Calculated values (PBEsol, FLEUR) of the band gaps are tabulated for 10 crystals that contain magnesium. The mean atomic mass is not a calculated result. It follows from the formula.

\begin{tabular}{lrrr}
\hline
crystal & structure & mean atomic mass (u) & band gap (eV) \\
\hline
MgTa2O6 & P4\_2/mnm & 53.58 & 2.93 \\
MgSiN2 & P3m1 & 20.10 & 1.59 \\
MgZn3O4 & Amm2 & 35.56 & 1.25 \\
MgCd2Te3 & I-4m2 & 105.32 & 1.15 \\
MgMnTeSe & Pmm2 & 71.45 & 0.54 \\
KMgBi & P4/nmm & 90.79 & 0.46 \\
Mg3Zn2Se5 & I4/mmm & 59.85 & 0.00 \\
Mg4GePb & P4/mmm & 62.84 & 0.00 \\
Mg2WB6 & P6/mmm & 33.03 & 0.00 \\
MgOsO3 & R-3 & 52.51 & 0.00 \\
\hline
\end{tabular}

In this set, the band gap and the mean atomic mass appear unrelated. Averaged over the 3 crystals that contain oxygen, the band gap is 1.39 eV. Over the remaining crystals it is 0.53 eV.

Band gaps from PBEsol are, as a rule, smaller than the measured gaps.